**Worked example: linear thermal expansion coefficient at 300 K and density of crystals of space group Im-3m**

Using VASP 6.6.1 at the PBEsol level, we computed the linear thermal expansion coefficient at 300 K and density of 9 crystals of space group Im-3m. The table collects these results. Unlike the other values, the mean atomic mass needs no calculation beyond the formula.

```
crystal   mean atomic mass (u)  linear thermal expansion at 300 K (×10⁻⁶/K)  density (g/cm³)
Li3ScPd4                 61.43                                         16.3             7.28
Al4CoRu3                 58.76                                          8.1             7.63
Al4Ni3Pt                 59.89                                         12.4             7.96
Al4Co3Os                 59.37                                          8.3             8.25
ScTi3Ru4                 74.10                                          7.1             8.48
Y4CuIr3                 124.48                                          9.4            10.60
Al4NiOs3                 92.16                                          7.7            11.67
Al4RuOs3                 97.46                                          7.4            12.10
Sc3AlIr4                116.34                                          7.7            12.50
```

- No crystal in the table exceeds Li3ScPd4 in linear thermal expansion coefficient at 300 K (16.3 ×10⁻⁶/K), and none falls below ScTi3Ru4 (7.1 ×10⁻⁶/K).
- In most cases, the crystal with the higher density has the smaller linear thermal expansion coefficient at 300 K.
- A counterexample is found in Sc3AlIr4 and ScTi3Ru4: 12.50 g/cm³ against 8.48 g/cm³ in density, so Sc3AlIr4 has the higher density, but 7.7 ×10⁻⁶/K against 7.1 ×10⁻⁶/K in linear thermal expansion coefficient at 300 K, so its linear thermal expansion coefficient at 300 K is larger.